Crystals of four elements: Young's modulus and bulk modulus

We calculated Young's modulus and bulk modulus for 16 crystals of four elements with MACE-MPA-0. MACE 0.3.16 was used for all runs. The results are listed below.

\begin{tabular}{lrr}
\hline
crystal & Young's modulus (GPa) & bulk modulus (GPa) \\
\hline
Rb3Cr2AgO8 (P-3m1) & 13 & 26 \\
InBSbAs (Pmm2) & 35 & 56 \\
RbScCuN2 (P-4m2) & 41 & 54 \\
Mg4CdTe4Se (R-3m) & 56 & 44 \\
YGaIn2N4 (Pm) & 100 & 107 \\
Ni2Ir3RuSi3 (P3m1) & 104 & 190 \\
Zr6AlGaCo (P-6) & 120 & 108 \\
La2AlNiO6 (C2/m) & 127 & 147 \\
Ba2YNi4O8 (Cmmm) & 140 & 106 \\
BaZr2PbO6 (Cmcm) & 173 & 107 \\
Zr4CoIr3Sb4 (P-43m) & 178 & 162 \\
Gd2AlGaO6 (C2/m) & 186 & 157 \\
Mn3Ga2Co6Ge (P-3m1) & 234 & 177 \\
V2W2CN3 (Pmm2) & 425 & 404 \\
TiVMo6N8 (P-3m1) & 450 & 379 \\
Hf3Ti2Nb2C7 (Imm2) & 465 & 273 \\
\hline
\end{tabular}

The Young's modulus and the bulk modulus tend to increase together in this table. BaZr2PbO6 and Ni2Ir3RuSi3 go against this tendency. BaZr2PbO6 has the higher Young's modulus of the two (173 GPa against 104 GPa). Yet its bulk modulus is lower: 107 GPa against 190 GPa. Mg4CdTe4Se and InBSbAs also break the trend. The Young's modulus is higher for Mg4CdTe4Se: 56 GPa against 35 GPa. The bulk modulus of Mg4CdTe4Se is nevertheless lower than that of InBSbAs, at 44 GPa against 56 GPa. The 4 crystals that contain nitrogen have a mean bulk modulus of 236 GPa. The others have a mean of 129 GPa. For V2W2CN3 the bulk modulus is 404 GPa, the highest value here. For Rb3Cr2AgO8 it is 26 GPa, the lowest value.